We calculate the band gap and effective electron mass of 15 crystals that contain potassium with r2SCAN in the unnamed code, and the table below gives the results. The crystal structures come from an earlier relaxation with PBE. The formula alone gives the mean atomic mass, so this column is not a calculated result.

```
crystal,structure,mean atomic mass (u),band gap (eV),electron mass (mₑ)
K6BiSb,P-6m2,70.7,0.5,0.126
K4ZnAsP,R3m,46.8,1.2,0.276
CsK3Pt2C4,P3m1,68.8,1.2,0.312
Cs3KPt2C4,P3m1,87.6,1.3,0.383
KSbSe2,P2/c,79.7,1.4,0.397
K5LiS6,Amm2,32.9,1.7,0.557
RbK5S6,Amm2,39.4,1.8,0.525
CsK5S6,Amm2,43.4,1.8,0.537
Rb3KNi2O4,Amm2,47.7,1.8,7.303
K4MnPtF12,R-3m,35.2,2.7,4.445
KHf2BiO6,C2/m,70.1,3.4,1.424
KInF4,I-4m2,38.3,4.7,0.755
KGaF4,I-4m2,30.8,6.0,0.674
KScF4,I-4m2,26.7,6.8,2.588
KAlF4,I-4m2,23.7,7.2,0.596
```

In most cases, a larger band gap goes with a larger effective electron mass. KAlF4 and Rb3KNi2O4 go against this tendency: KAlF4 has the larger band gap (7.2 eV against 1.8 eV), yet its effective electron mass is smaller, 0.596 mₑ against 7.303 mₑ. A second exception involves KGaF4 and K4MnPtF12: KGaF4 has the larger band gap (6.0 eV against 2.7 eV), yet its effective electron mass is smaller than that of K4MnPtF12 (0.674 mₑ against 4.445 mₑ). The 5 crystals that contain fluorine have a mean band gap of 5.5 eV, the others one of 1.6 eV.